## Results for crystals that contain selenium: maximum zone-centre phonon frequency without LO shift, elastic constant C33 and bulk modulus

This table collects the maximum zone-centre phonon frequency without LO shift, elastic constant C33 and bulk modulus of 12 crystals that contain selenium. The values come from PBE+D4 calculations carried out in CP2K.

```
crystal     structure  max. phonon at Γ, no LO shift (cm⁻¹)  C33 (GPa)  bulk modulus (GPa)
GaInSe2         P-6m2                                 280.0         20                  26
InSbSe3           R3m                                 207.3         41                  39
In4TeSe2S        P3m1                                 248.0         41                  28
Al4TeSe2S        P3m1                                 463.7         41                  33
In2SeS          P-6m2                                 275.9         41                  31
Al2SeS          P-6m2                                 488.1         42                  35
BiSbSe3           R3m                                 195.7         51                  43
Li2CdSiSe4        I-4                                 407.6         51                  38
CdSe         wurtzite                                 185.5         79                  49
Li4SeS           R-3m                                 423.8         79                  38
Zn3HgSe2S2       P3m1                                 325.0        117                  63
La2Se2S         P-6m2                                 325.8        124                  51
```

Of all entries, Zn3HgSe2S2 has the highest bulk modulus, at 63 GPa. GaInSe2 has the lowest, at 26 GPa. Where the elastic constant C33 is higher, the bulk modulus is mostly higher too. The trend does not hold for Al2SeS against InSbSe3. Although Al2SeS has a higher elastic constant C33, 42 GPa compared with 41 GPa, its bulk modulus of 35 GPa is lower than the 39 GPa of InSbSe3. A further exception is Li4SeS, which has a higher elastic constant C33 than BiSbSe3 (79 GPa against 51 GPa), yet its bulk modulus is lower: 38 GPa against 43 GPa.